Calculated values of Fermi velocity, density of states near the Fermi level and Drude plasma energy follow for 7 crystals with the rock-salt structure. Method: WC. Program: FLEUR MaX-R8.1. Structures were not relaxed in these runs. They had been relaxed earlier with PBEsol.

| crystal | mean Fermi velocity (×10⁵ m/s) | DOS within 0.2 eV of the Fermi level (states/eV per atom) | Drude plasma energy (eV) |
|---|---|---|---|
| TiSi | 3.50 | 0.3 | 2.4 |
| ScSb | 6.97 | 0.2 | 3.0 |
| LaTe | 6.48 | 0.7 | 5.0 |
| YSe | 8.49 | 0.5 | 6.5 |
| YS | 8.93 | 0.4 | 7.0 |
| NbC | 8.23 | 0.4 | 7.6 |
| TaC | 9.57 | 0.3 | 8.3 |

In most cases, a higher Drude plasma energy goes with a higher Fermi velocity. LaTe and ScSb do not fit. With 5.0 eV against 3.0 eV, LaTe has the higher Drude plasma energy. Its Fermi velocity, 6.48 ×10⁵ m/s, is nonetheless lower than that of ScSb, 6.97 ×10⁵ m/s. The Fermi velocity of TaC is the highest in the set (9.57 ×10⁵ m/s). The Fermi velocity of TiSi is the lowest (3.50 ×10⁵ m/s).